## Calculated mean nearest-neighbour distance and maximum zone-centre phonon frequency without LO shift for crystals that contain antimony

Using UPET 0.3.1 with PET-OMAD-S, mean nearest-neighbour distance and maximum zone-centre phonon frequency without LO shift were calculated for 20 crystals that contain antimony. The table gives the results. The mean atomic mass is not a calculated result. It follows directly from the formula.

| crystal | structure | mean atomic mass (u) | mean nearest-neighbour distance (Å) | max. phonon at Γ, no LO shift (cm⁻¹) |
|---|---|---|---|---|
| Bi3Sb | R3m | 187.17 | 3.0417 | 128 |
| Na3Sb | Fm-3m | 47.68 | 3.2265 | 163 |
| Sb2Se | I4_1/amd | 107.50 | 2.8440 | 167 |
| InAuSb2 | P3m1 | 138.83 | 2.6968 | 170 |
| Sb4Te3Se3 | C2/m | 110.68 | 2.8761 | 180 |
| PtSb | NiAs type | 158.42 | 2.7525 | 180 |
| Bi2Sb2Te3S3 | Cm | 114.05 | 2.7977 | 238 |
| Na3SbSe4 | I-43m | 63.33 | 2.7077 | 244 |
| Ga5InSb2As4 | Pm | 83.89 | 2.5021 | 245 |
| Ni3Sb | P6_3/mmc | 74.46 | 2.5487 | 268 |
| AlSb3As3P | Pm | 81.00 | 2.6158 | 270 |
| InAlSb2 | P3m1 | 96.33 | 2.7069 | 296 |
| Li2MgSb | P4/mmm | 39.99 | 2.9861 | 314 |
| ZnAlSbTe | R3m | 85.43 | 2.6264 | 319 |
| Ga3Sb4As2P5 | R3m | 71.49 | 2.4896 | 349 |
| AlIn3Sb3N | Pmm2 | 93.84 | 2.5431 | 350 |
| Al2In4SbP5 | Pm | 65.82 | 2.4655 | 417 |
| Ga2SbN | P-4m2 | 68.80 | 2.1903 | 439 |
| AlBSb2 | P3m1 | 70.33 | 2.3830 | 528 |
| NaSb3O9 | P6/mmm | 40.94 | 2.0119 | 780 |

The mean nearest-neighbour distance mostly runs against the maximum zone-centre phonon frequency without LO shift here, with some exceptions. Li2MgSb and InAuSb2 go against this: Li2MgSb has the higher maximum zone-centre phonon frequency without LO shift (314 cm⁻¹ against 170 cm⁻¹), yet its mean nearest-neighbour distance is larger, 2.9861 Å against 2.6968 Å. Here too the tendency breaks down. With 319 cm⁻¹, ZnAlSbTe has a higher maximum zone-centre phonon frequency without LO shift than Ga5InSb2As4 (245 cm⁻¹). Its mean nearest-neighbour distance of 2.6264 Å is nonetheless larger than the 2.5021 Å found for Ga5InSb2As4. Of all entries, Na3Sb has the largest mean nearest-neighbour distance (3.2265 Å) and NaSb3O9 the smallest (2.0119 Å).